### Single layers: minimum direct gap, ionisation energy and electron affinity

Below are HSE06@PBE results for 15 single layers. The calculations were run in GPAW and give the minimum direct gap, ionisation energy and electron affinity of each crystal. The crystal structures were relaxed beforehand with PBEsol.

```
crystal,minimum direct gap (eV),ionisation energy (eV),electron affinity (eV)
PbTe,1.5,4.60,3.080
WMoTeSe3,1.9,5.12,3.239
AlBAs2,2.2,5.43,3.232
GaIn5Te6,2.3,5.73,3.550
CdS,3.2,5.78,4.120
Ga2TeSe,2.0,5.93,3.521
BiPS3,1.6,6.01,4.563
GeSnSe4,0.9,6.14,5.362
In4Se5S,1.1,6.65,5.607
Zr2Se3S,1.7,6.81,5.165
GeBr2,3.7,6.89,3.737
Zr2HfS6,2.3,6.89,4.816
PtS2,2.9,6.95,4.344
HfSnS4,2.0,7.12,5.969
NaNbCl6,4.0,8.64,4.639
```

The ionisation energy generally increases with the electron affinity. This holds for most, though not necessarily all, of the crystals. An example against the trend is GeSnSe4. Its electron affinity of 5.362 eV exceeds the 4.344 eV of PtS2. Its ionisation energy of 6.14 eV is nonetheless lower than that of PtS2, which is 6.95 eV. The electron affinity of BiPS3 (4.563 eV) is close to that of NaNbCl6 (4.639 eV). The ionisation energy, however, is 6.01 eV for BiPS3 and 8.64 eV for NaNbCl6. Averaged over the 4 crystals that contain tellurium, the ionisation energy is 5.34 eV. Averaged over the rest, it is 6.66 eV. The ionisation energy of NaNbCl6 is the highest in this set, at 8.64 eV. At the other end, PbTe has an ionisation energy of 4.60 eV.